**Crystals that contain phosphorus: minimum direct gaps**

Using Elk at the LDA level, we obtain the minimum direct gaps for 8 crystals that contain phosphorus. The table below summarizes them. The crystal structures used here come from an earlier relaxation with rev-vdW-DF2. The mean atomic mass does not come from the calculations. It follows directly from the formula.

| crystal | mean atomic mass (u) | minimum direct gap (eV) |
|---|---|---|
| B2PN (P-6m2) | 16.7 | 0.491 |
| In2PI (P-6m2) | 96.9 | 0.557 |
| Ag2PbPI (P3m1) | 116.2 | 0.600 |
| BP (P-6m2) | 20.9 | 0.709 |
| GaP (P6_3/mmc) | 50.3 | 0.792 |
| Al2PN (P-6m2) | 24.7 | 0.838 |
| AlP (P6_3/mmc) | 29.0 | 1.000 |
| LiPO2 (P4mm) | 17.5 | 1.510 |

In this table the minimum direct gap and the mean atomic mass show no clear relation. Among these crystals, LiPO2 has the largest minimum direct gap, 1.510 eV, and B2PN the smallest, 0.491 eV.